### Distance to the site's neighbours and substitution energy calculated for point defects in crystals that contain antimony

For 14 point defects in crystals that contain antimony, the distance to the site's neighbours and substitution energy were obtained from SevenNet-0+D3(BJ) calculations carried out in SevenNet 0.13.0, and the results are compiled below.

| crystal | crystal structure | defect | mean distance to neighbours (Å) | substitution energy (eV) |
|---|---|---|---|---|
| BiSbO4 | Cmmm | N-doped, cell of 24 atoms | 2.02 | 3.931 |
| Ga4SbAs2P | P3m1 | C-doped, cell of 32 atoms | 2.10 | 3.246 |
| Ga2SbAs | P3m1 | Ge-doped, cell of 36 atoms | 2.45 | 0.161 |
| Al6Sb2As3P | Cm | Sn-doped, cell of 24 atoms | 2.60 | 1.459 |
| Sb4Te5Se | R3m | P-doped, cell of 40 atoms | 2.70 | 0.856 |
| Sb4Se3S3 | Pm | As-doped, cell of 40 atoms | 2.72 | 1.087 |
| In3SbAs2 | I-4m2 | Sn-doped, cell of 30 atoms | 2.75 | 0.313 |
| Al4GaSb5 | Imm2 | Cd-doped, cell of 30 atoms | 2.78 | 0.178 |
| BiSb3Te4S2 | R3m | P-doped, cell of 30 atoms | 2.79 | 1.219 |
| InAlSb2 | R3m | Hg-doped, cell of 28 atoms | 2.81 | 0.282 |
| Sb2TeSe2 | R3m | As-doped, cell of 35 atoms | 2.92 | 0.690 |
| Bi3SbTe3Se3 | Cm | Sn-doped, cell of 30 atoms | 3.04 | -0.106 |
| SbTe | P-3m1 | Bi-doped, cell of 48 atoms | 3.14 | -0.243 |
| Bi2Sb2Te3Se3 | – | I-doped, sheet, cell of 20 atoms | 3.29 | -0.628 |

- The substitution energies range from -0.628 eV for I-doped Bi2Sb2Te3Se3 to 3.931 eV for N-doped BiSbO4.
- As a general tendency, crystals whose substitution energy is higher have a smaller distance to the site's neighbours.
- This tendency is not followed by P-doped BiSb3Te4S2 and Ge-doped Ga2SbAs. Although the substitution energy of P-doped BiSb3Te4S2 is higher (1.219 eV against 0.161 eV), its distance to the site's neighbours of 2.79 Å is larger than the 2.45 Å of Ge-doped Ga2SbAs.

All defects are neutral. Their energies are given with respect to exchange of atoms with the pure elements.